**Computed mean nearest-neighbour distance and maximum atomic spin moment in crystals that contain molybdenum**

The table lists the mean nearest-neighbour distance and maximum atomic spin moment of 10 crystals that contain molybdenum, calculated with PBEsol in VASP.

| crystal | structure | mean nearest-neighbour distance (Å) | max. spin moment of an atom (μB) |
|---|---|---|---|
| Ba2MnMoO6 | P4/mmm | 2.13 | 3.289 |
| Ti3CrMo2N6 | P-6 | 1.99 | 0.456 |
| FeNi2MoP2 | Amm2 | 2.24 | 1.805 |
| TiAl5AgMo | P4/mmm | 2.73 | 0.524 |
| Co5W2Mo | Cmmm | 2.53 | 1.010 |
| TiAl4Ag2Mo | P4/mmm | 2.70 | 0.932 |
| HfMoO4 | P4/mmm | 2.14 | 1.731 |
| FeCoPtMo | P4/mmm | 2.60 | 2.595 |
| Au4Mo | C2/m | 2.82 | 1.304 |
| ZrCoMoSi2 | I-4m2 | 2.46 | 0.727 |

Among these crystals, the maximum atomic spin moment is largest for Ba2MnMoO6 and smallest for Ti3CrMo2N6, at 3.289 μB and 0.456 μB respectively. In this table, the maximum atomic spin moment and the mean nearest-neighbour distance show no clear relation to each other. A mean maximum atomic spin moment of 0.637 μB is found for the 3 crystals that contain titanium, against 1.780 μB for all other entries.